### Crystals of space group Pm: bulk modulus, maximum zone-centre phonon frequency without LO shift and volume per atom

For each of 13 crystals of space group Pm, the table gives the bulk modulus, maximum zone-centre phonon frequency without LO shift and volume per atom as calculated with SevenNet-l3i5 in SevenNet 0.13.0.

```
crystal	bulk modulus (GPa)	max. phonon at Γ, no LO shift (cm⁻¹)	volume per atom (Å³)
Al4CoNiPt2	168.8	348	13.460
Mg3Zn3W2N8	120.7	835	12.990
Hf4V2C3N3	246.5	714	11.074
Li2Zn2GaSb	38.4	283	18.616
FeOsSb3As	112.5	270	19.610
CoRu	220.4	309	12.376
Ti4PtSi3	151.3	382	15.738
CoPtSiGe	154.5	351	14.180
Ta2NbAs2P	136.6	317	18.313
HfSi3Ge2C2	116.9	804	16.373
MnAl5Co2NiPt	180.7	372	12.582
CoNi3Si2Ge2	160.2	364	12.765
Mg3Zn4CdO8	118.0	584	12.884
```

Where the volume per atom is larger, the bulk modulus is mostly lower. Compare Ti4PtSi3 with Mg3Zn4CdO8: the volume per atom is 15.738 Å³ against 12.884 Å³, so larger for Ti4PtSi3, while the bulk modulus of Ti4PtSi3 is higher, 151.3 GPa against 118.0 GPa.

Of the entries, 3 contain zinc. Their mean bulk modulus is 92.4 GPa, compared with 164.8 GPa for the others. Of all the entries, Hf4V2C3N3 has the highest bulk modulus, at 246.5 GPa. The lowest bulk modulus, 38.4 GPa, is found for Li2Zn2GaSb.